## Calculated values of volume per atom, density and effective hole mass for a set of crystals that contain indium

This table collects 11 crystals that contain indium. Their volume per atom, density and effective hole mass were calculated with Quantum ESPRESSO 7.5 at the PBEsol level.

| crystal | structure | volume per atom (Å³) | density (g/cm³) | hole mass (mₑ) |
|---|---|---|---|---|
| InP | wurtzite | 25.325 | 4.780 | 0.142 |
| LiInTe2 | I-42d | 32.331 | 4.840 | 0.354 |
| AlInO3 | P6_3/mmc | 10.883 | 5.792 | 1.457 |
| Al4InN5 | R-3m | 9.135 | 5.322 | 0.647 |
| Al2GaIn3N6 | Cm | 13.025 | 5.866 | 0.381 |
| InAlN2 | Cm | 12.813 | 5.502 | 0.473 |
| Ga2InP3 | P3m1 | 21.782 | 4.411 | 0.193 |
| AlIn4SbAsP3 | P1 | 26.273 | 4.904 | 0.110 |
| InAlN2 | Pmn2_1 | 12.699 | 5.551 | 0.427 |
| InB2N3 | Cmc2_1 | 8.293 | 5.955 | 0.790 |
| Y2ScInN4 | R-3m | 13.060 | 6.256 | 0.544 |

Crystals with a larger effective hole mass tend to have a smaller volume per atom, though not in every case. The trend does not hold for LiInTe2 and InP. LiInTe2 has a larger effective hole mass than InP (0.354 mₑ and 0.142 mₑ). Its volume per atom of 32.331 Å³ is still larger than the 25.325 Å³ of InP. The mean effective hole mass is 0.148 mₑ for the 3 crystals that contain phosphorus and 0.634 mₑ for all the others.